Here you find 6 crystals that contain manganese with their magnetocrystalline anisotropy per volume and degree of spin polarisation near the Fermi level, each calculated with PBEsol in VASP.

| crystal | magnetic anisotropy per volume, positive for an easy axis (MJ/m³) | degree of spin polarisation (%) |
|---|---|---|
| Mn4Al5Fe (P4/mmm) | 0.99 | 5.8 |
| MnAlCo2 (Heusler) | 0.00 | 84.6 |
| MnS (wurtzite) | -0.07 | 48.9 |
| Mn3GaCo4 (P4/mmm) | -0.10 | 92.9 |
| MnCo2Ge (Heusler) | 0.00 | 96.8 |
| CaMn2As2 (P-3m1) | -1.27 | 9.7 |

The magnetocrystalline anisotropy per volume ranges from -1.27 MJ/m³ for CaMn2As2 up to 0.99 MJ/m³ for Mn4Al5Fe. Knowing the degree of spin polarisation near the Fermi level of a crystal here tells you little about its magnetocrystalline anisotropy per volume.